Values of mean nearest-neighbour distance, elastic constant C12, elastic constant C33 and density for 8 crystals that contain silver are given below. They were computed with the unnamed code using PBE.

| crystal | structure | mean nearest-neighbour distance (Å) | C12 (GPa) | C33 (GPa) | density (g/cm³) |
|---|---|---|---|---|---|
| LiInAg6O4 | R-3m | 2.051 | 64.1 | 62.8 | 6.2 |
| Ag3Br2Cl | P-3m1 | 2.870 | 34.6 | 48.4 | 6.0 |
| ZrZnAgC2 | I-4m2 | 2.130 | 100.9 | 150.3 | 5.0 |
| AlGaAg2Te4 | I-4 | 2.700 | 33.9 | 53.7 | 5.4 |
| Ag2Cl | CdI2 type | 2.796 | 36.3 | 127.2 | 7.0 |
| CaAg4Bi2 | R-3m | 2.990 | 43.7 | 60.2 | 8.9 |
| Ag2F | CdI2 type | 2.505 | 57.0 | 183.2 | 8.4 |
| TaNbAg2O6 | P4/m | 2.116 | 127.4 | 410.6 | 7.8 |

The largest value of elastic constant C12 belongs to TaNbAg2O6 (127.4 GPa), the smallest to AlGaAg2Te4 (33.9 GPa). Crystals with a higher elastic constant C12 tend to have a higher elastic constant C33. LiInAg6O4 and Ag2Cl do not follow this tendency. The elastic constant C12 of LiInAg6O4 is higher (64.1 GPa vs. 36.3 GPa), yet its elastic constant C33 is lower than that of Ag2Cl (62.8 GPa vs. 127.2 GPa).